### A table of density and formation energy for crystals that contain germanium

We calculated the density and formation energy of 8 crystals that contain germanium with r2SCAN, using VASP 6.6.1, and collect the results here.

```
crystal     structure  density (g/cm³)  formation energy (eV/atom)
Mg4GeSn        P4/mmm              3.4                       -0.27
CdGeP2          P-4m2              4.6                       -0.08
Cd2Ge2TeS3       Pmmm              5.6                       -0.30
TiGe2O6          C222              3.0                       -2.23
Mo3Si4Ge2        Fmm2              7.2                       -0.32
SiGe2          Pmn2_1              4.4                        0.02
Zn3Si2GeP6       P31m              3.6                       -0.23
Ge2SnTe3       P4/mmm              6.2                       -0.06
```

Across the table, the formation energy does not follow the density in any obvious way. In this table, SiGe2 has the highest formation energy, at 0.02 eV/atom, and TiGe2O6 the lowest, at -2.23 eV/atom.